Table of density of states near the Fermi level and change in volume per atom for point defects in crystals that contain sulfur

The table lists the density of states near the Fermi level and change in volume per atom of 17 point defects in crystals that contain sulfur, calculated with optB88-vdW in CP2K 2026.2.

```
crystal      crystal structure                                                              defect  DOS within 0.4 eV of the Fermi level (states/eV per atom)  change in volume (%)
W2Te3S                      Pm                                                              25% Sb                                                      0.461                 3.459
TaWSeS3                   P3m1                                                            5.56% Sb                                                      0.359                 2.403
TaWS4                    P-6m2                                          Al-doped, cell of 24 atoms                                                      0.518                 1.339
NbSn2Se3S3                P3m1                                          Te-doped, cell of 36 atoms                                                      0.290                 1.175
TaNbS8                    P422                                                            6.25% Se                                                      0.240                 1.105
Ir3S8                      R-3                                          Cl-doped, cell of 33 atoms                                                      0.229                 0.945
HfTiSn2S8                   Cm                                          Sb-doped, cell of 24 atoms                                                      0.174                 0.516
HfTeS                     P3m1                                          Cl-doped, cell of 27 atoms                                                      0.216                 0.177
TaWTeS3                   P3m1                                                            8.33% Cl                                                      0.301                 0.158
Zr2Hf3Te5S5               P3m1                                                            16.7% Sc                                                      0.222                -0.125
ZrSnSe2S2                 P2/m                                                             12.5% P                                                      0.239                -0.244
TaNbTe2SeS                P3m1                                           N-doped, cell of 36 atoms                                                      0.718                -0.722
NbMoS4                   P-6m2  Re-doped, +3% biaxial strain in the (0001) plane, cell of 24 atoms                                                      0.463                -0.835
Pt4Se7S                     Pm                                                            7.14% As                                                      0.220                -2.038
PtSeS                     P3m1                                                               25% P                                                      0.244                -2.442
NbSnS4                   P-3m1                                          Ga-doped, cell of 24 atoms                                                      0.484                -3.123
ReWMo2S8                  Imm2                                                             12.5% N                                                      0.105                -3.518
```

The change in volume per atom is largest for W2Te3S with 25% Sb, at 3.459 %, and smallest for ReWMo2S8 with 12.5% N, at -3.518 %. Knowing the density of states near the Fermi level of a crystal in this table tells little about its change in volume per atom. The density of states near the Fermi level hardly separates TaNbS8 with 6.25% Se (0.240 states/eV per atom) from PtSeS with 25% P (0.244 states/eV per atom). Their changes in volume per atom, 1.105 % and -2.442 %, are clearly apart.